**Table of density and volume per atom for crystals of three elements**

We consider 13 crystals of three elements. Their density and volume per atom were calculated with Quantum ESPRESSO at the PBE level and are listed below. The mean atomic mass follows from the formula and is therefore not a calculated result.

| crystal | density (g/cm³) | volume per atom (Å³) | mean atomic mass (u) |
|---|---|---|---|
| CaBeS4 (P2_1/c) | 2.62 | 18.73 | 29.6 |
| SrMgF4 (P4/mmm) | 3.84 | 13.53 | 31.3 |
| Si4GeSn (I-4m2) | 3.63 | 23.17 | 50.6 |
| Al2CuAg (P-6m2) | 6.05 | 15.46 | 56.3 |
| Sc5Ga2N7 (R-3m) | 5.00 | 10.98 | 33.0 |
| Al2AsP (Pmmn) | 3.80 | 17.48 | 40.0 |
| TaNbC2 (R-3m) | 10.99 | 11.25 | 74.5 |
| Zn4CdSe5 (I-4m2) | 5.18 | 24.66 | 76.9 |
| Ta2Co3Mo3 (Amm2) | 11.83 | 14.50 | 103.3 |
| LuInO3 (P6_3/mmc) | 8.09 | 13.87 | 67.6 |
| SrCuO2 (P4/mmm) | 5.60 | 13.57 | 45.8 |
| ZnCuO2 (P4/mmm) | 6.41 | 10.42 | 40.2 |
| CuScO2 (R-3m) | 4.48 | 13.02 | 35.1 |

The highest density is found for Ta2Co3Mo3 and the lowest for CaBeS4. On the whole, the crystals with the higher mean atomic mass are also those with the higher density. Not every pair follows this pattern. For Si4GeSn the mean atomic mass is 50.6 u and for Sc5Ga2N7 it is 33.0 u, so Si4GeSn has the higher mean atomic mass, yet the density of Si4GeSn, 3.63 g/cm³, is lower than the 5.00 g/cm³ of Sc5Ga2N7. Its atoms taking up more room (23.17 Å³ against 10.98 Å³), Si4GeSn is the less dense of the two, even though its atoms are heavier than those of Sc5Ga2N7. Comparing Zn4CdSe5 with ZnCuO2 yields one more exception: the mean atomic mass is higher for Zn4CdSe5 (76.9 u) than for ZnCuO2 (40.2 u), but the density of Zn4CdSe5 (5.18 g/cm³) is lower than that of ZnCuO2 (6.41 g/cm³). The lower density of Zn4CdSe5 despite its heavier atoms is explained by its larger volume per atom, 24.66 Å³ compared with 10.42 Å³ for ZnCuO2.

PBE usually gives volumes slightly larger than measured, and hence densities that are slightly too low.